# Calculated Poisson's ratio and minimum optical phonon frequency for crystals of space group I4mm

For 8 crystals of space group I4mm, the Poisson's ratio and minimum optical phonon frequency were calculated with PBEsol in VASP. The results are given below.

<table>
<tr><th>crystal</th><th>Poisson's ratio</th><th>min. optical phonon at Γ (cm⁻¹)</th></tr>
<tr><td>HfTiN2O</td><td>0.38</td><td>174.5</td></tr>
<tr><td>TaNbVC3</td><td>0.22</td><td>157.7</td></tr>
<tr><td>YVAl6</td><td>0.19</td><td>147.3</td></tr>
<tr><td>AlNiAg</td><td>0.35</td><td>141.1</td></tr>
<tr><td>Al3CuRu</td><td>0.28</td><td>139.3</td></tr>
<tr><td>AlCu2Ag2</td><td>0.37</td><td>96.0</td></tr>
<tr><td>SrMg2ZnIn</td><td>0.35</td><td>85.1</td></tr>
<tr><td>Sc3Al3InN7</td><td>0.21</td><td>75.5</td></tr>
</table>

HfTiN2O shows the highest minimum optical phonon frequency in the table (174.5 cm⁻¹). The lowest minimum optical phonon frequency belongs to Sc3Al3InN7 (75.5 cm⁻¹). Sorting by minimum optical phonon frequency does not produce any recognizable order in the Poisson's ratio.